**Crystals that contain bromine and their formation energy, density and volume per atom**

The table below lists the formation energy, density and volume per atom of 7 crystals that contain bromine, as calculated with MACE-MPA-0+D3(BJ) in MACE. Unlike the other columns, the mean atomic mass is not calculated but taken from the formula.

```
crystal,structure,formation energy (eV/atom),density (g/cm³),volume per atom (Å³),mean atomic mass (u)
SbSeBr,Pnma,-0.5957,5.2,29.741,94
MgCdI2Br2,Pmm2,-1.2317,4.3,35.518,92
Cs2SnBr6,Fm-3m,-1.5842,4.4,35.919,96
CdHg3I3Br5,Pmm2,-0.7419,5.8,35.944,125
CsBr,CsCl type,-2.0404,4.4,39.870,106
Cs3SbBr6,Fm-3m,-1.5901,3.6,46.332,100
CsBr,P6_3/mmc,-1.9680,3.0,58.666,106
```

The highest formation energy is found for SbSeBr and the lowest for CsBr (CsCl type). As the formation energy increases, the volume per atom mostly decreases.

CdHg3I3Br5 and MgCdI2Br2 form an exception: with formation energy values of −0.7419 eV/atom and −1.2317 eV/atom, the volume per atom of CdHg3I3Br5 (35.944 Å³) is larger than that of MgCdI2Br2 (35.518 Å³). For the 4 crystals that contain caesium, the formation energy averages −1.7957 eV/atom, against −0.8564 eV/atom for the other crystals.